Maximum shift of a host atom, outward shift of the neighbours, gap between filled and empty levels and defect formation energy of point defects in crystals that contain oxygen

This table covers maximum shift of a host atom, outward shift of the neighbours, gap between filled and empty levels and defect formation energy for 9 point defects in crystals that contain oxygen. The numbers come from calculations. They were run in VASP 6.6.1 with r2SCAN.

| crystal | crystal structure | defect | max. shift of a host atom (Å) | mean outward shift of neighbours (Å) | gap between filled and empty levels (eV) | defect formation energy (eV) |
|---|---|---|---|---|---|---|
| YScTa2O8 | P2 | Ta vacancy (site 1 of 2), cell of 23 atoms | 0.77 | 0.3 | 0.07 | 18.4 |
| TaAgO3 | R-3c | Ta vacancy, cell of 39 atoms | 1.01 | 0.2 | 0.10 | 14.5 |
| Ba2SrWO6 | R-3 | Ba vacancy, cell of 29 atoms | 0.28 | 0.2 | 0.17 | 9.1 |
| Mg5ZnO6 | P-6m2 | O vacancy (site 1 of 4), cell of 35 atoms | 0.05 | 0.0 | 1.13 | 7.1 |
| ZnCdO2 | P3m1 | Zn vacancy (site 1 of 2), cell of 31 atoms | 0.26 | 0.2 | 0.00 | 6.2 |
| Rb3TaO8 | I-42m | Rb vacancy (12-fold site), cell of 23 atoms | 0.12 | 0.1 | 0.00 | 4.5 |
| Cd2SnO4 | Pbam | O vacancy (5-fold site), cell of 27 atoms | 0.11 | 0.0 | 0.26 | 3.9 |
| LiO | P6_3/mmc | O vacancy, cell of 31 atoms | 0.17 | -0.2 | 2.92 | -2.2 |
| MgZnO2 | R3m | Mg-on-Zn antisite, cell of 28 atoms | 0.02 | 0.0 | 2.46 | -2.5 |

There is an inverse trend here. Where the gap between filled and empty levels is larger, the outward shift of the neighbours is mostly smaller. Not every pair fits. The Ta vacancy in TaAgO3 has the larger gap between filled and empty levels, 0.10 eV compared with 0.00 eV for the Rb vacancy in Rb3TaO8. Its outward shift of the neighbours, 0.2 Å, is larger than the 0.1 Å of the Rb vacancy in Rb3TaO8. Consider the crystals that contain tantalum. There are 3 of them. On average their gap between filled and empty levels is 0.06 eV, against 1.16 eV for the others.

Defects are treated as neutral. Any atom added or removed is exchanged with its pure element.